For 12 crystals of three elements, we calculated the band gaps with HSE06@PBE in GPAW, and the results are collected below. Structures were not relaxed in these runs but taken from a prior relaxation with r2SCAN. The column for mean atomic mass is derived from the formula alone and is not a calculated result.

```json
[
  {"crystal": "CsLuS2 (R-3m)", "mean atomic mass (u)": 93.0, "band gap (eV)": 3.08},
  {"crystal": "Zn2CdSe3 (P6_3mc)", "mean atomic mass (u)": 80.0, "band gap (eV)": 1.70},
  {"crystal": "In4AsP3 (Pm)", "mean atomic mass (u)": 78.4, "band gap (eV)": 1.04},
  {"crystal": "Ga2AsP (Pmn2_1)", "mean atomic mass (u)": 61.3, "band gap (eV)": 1.89},
  {"crystal": "HfSnO4 (P-42_1m)", "mean atomic mass (u)": 60.2, "band gap (eV)": 4.42},
  {"crystal": "BaSr2Cl6 (P-6)", "mean atomic mass (u)": 58.4, "band gap (eV)": 5.90},
  {"crystal": "K6ZnSe4 (P6_3mc)", "mean atomic mass (u)": 56.0, "band gap (eV)": 2.55},
  {"crystal": "ZrSO (half-Heusler)", "mean atomic mass (u)": 46.4, "band gap (eV)": 2.68},
  {"crystal": "Na4Br3Cl (Pm-3m)", "mean atomic mass (u)": 45.9, "band gap (eV)": 5.56},
  {"crystal": "LaAlO3 (R-3c)", "mean atomic mass (u)": 42.8, "band gap (eV)": 5.72},
  {"crystal": "SiGe3O8 (R-3)", "mean atomic mass (u)": 31.2, "band gap (eV)": 3.47},
  {"crystal": "Ca3ZnF8 (Pm-3m)", "mean atomic mass (u)": 28.1, "band gap (eV)": 7.44}
]
```

Of all the entries, Ca3ZnF8 comes out with the largest band gap (7.44 eV) and In4AsP3 with the smallest band gap (1.04 eV). The mean atomic mass and the band gap run roughly against each other in this table, in that a higher mean atomic mass usually comes with a smaller band gap. One exception is BaSr2Cl6 against SiGe3O8: BaSr2Cl6 has the higher mean atomic mass (58.4 u against 31.2 u), yet its band gap is larger, at 5.90 eV compared with 3.47 eV. The mean atomic mass of ZrSO and of Na4Br3Cl is nearly identical, at 46.4 u and 45.9 u, yet the band gap is 2.68 eV for ZrSO and 5.56 eV for Na4Br3Cl.